The following 8 bismuth-doped crystals are listed with their distance to the site's neighbours, change in volume per atom and substitution energy, as calculated in UPET 0.3.1 with PET-OMat-S.

```
crystal      crystal structure                                                              defect  mean distance to neighbours (Å)  change in volume (%)  substitution energy (eV)
Sn2PbSe2S                 P3m1                                          Bi-doped, cell of 24 atoms                            2.977                  0.37                       0.8
Li2AgSb                   Cmcm                                          Bi-doped, cell of 32 atoms                            3.020                  0.65                       0.4
S                       P3_121                                          Bi-doped, cell of 27 atoms                            2.544                  1.76                       0.4
Mg2Cd2Te3Se               Amm2                                          Bi-doped, cell of 32 atoms                            2.866                  1.85                       2.3
SiGe                     P-3m1                                          Bi-doped, cell of 32 atoms                            2.663                  2.34                       1.4
Si4GeC                    P3m1  Bi-doped, −2% biaxial strain in the (0001) plane, cell of 24 atoms                            2.626                  2.46                       2.2
Zr3HfO8                   Pmm2                                          Bi-doped, cell of 24 atoms                            2.231                  3.13                       7.9
SrCuO2                  P4/mmm                                          Bi-doped, cell of 32 atoms                            2.206                  4.00                       0.2
```

Substitution energy ranges from 0.2 eV for Bi-doped SrCuO2 to 7.9 eV for Bi-doped Zr3HfO8. No clear connection between change in volume per atom and substitution energy is apparent here. The energies given are for neutral defects, with the pure elements as the source and sink of exchanged atoms.